**Calculated c-axis Drude plasma energy, Debye temperature and product of resistivity and mean free path of crystals that contain gallium**

Calculations with r2SCAN, carried out in the unnamed code, yielded the c-axis Drude plasma energy, Debye temperature and product of resistivity and mean free path of the 6 crystals that contain gallium shown in the table.

```
crystal          c-axis Drude plasma energy (eV)  elastic Debye temperature (K)  resistivity × mean free path (×10⁻¹⁶ Ω m²)
BaAlGa (P-6m2)                               1.6                         270.69                                        26.6
YTiGa (P4/nmm)                               2.1                         341.01                                        18.8
TaGa3 (I4/mmm)                               2.4                         390.58                                        43.8
LaGa3Rh (I4mm)                               4.0                         255.16                                        12.0
TiGa2Ag (I-4m2)                              5.9                         320.08                                        10.2
AlGaAu (R-3m)                                8.0                         245.53                                        10.1
```

Among the crystals listed, TaGa3 has the highest Debye temperature, at 390.58 K, and AlGaAu the lowest, at 245.53 K. In most cases, the product of resistivity and mean free path is larger where the Debye temperature is higher. The tendency is not followed by YTiGa and BaAlGa. Although the Debye temperature of YTiGa is higher (341.01 K against 270.69 K), its product of resistivity and mean free path is smaller than that of BaAlGa (18.8 ×10⁻¹⁶ Ω m² against 26.6 ×10⁻¹⁶ Ω m²).